Crystals of space group R3m compared by minimum direct gaps

These 8 crystals of space group R3m are listed with their minimum direct gaps, which we calculated with LDA in GPAW. Before these calculations, the structures had been relaxed with PBE+D3(BJ). The mean atomic mass column comes from the formula alone, not from the calculations.

```
crystal	minimum direct gap (eV)	mean atomic mass (u)
LiAsNF	2.3	28.72
GaS	1.4	50.89
MoSe2	1.5	84.63
SiPbAsP	0.7	85.30
GePbAsP	0.3	96.43
MoTeSe	1.3	100.84
SnPbAsP	0.5	107.95
Bi2TeSeS	0.2	131.32
```

The largest minimum direct gap belongs to LiAsNF, at 2.3 eV, and the smallest minimum direct gap to Bi2TeSeS, at 0.2 eV. As the mean atomic mass goes up, the minimum direct gap mostly goes down. Compare MoSe2 and GaS. The mean atomic mass of MoSe2 is higher (84.63 u against 50.89 u), but its minimum direct gap is larger (1.5 eV against 1.4 eV).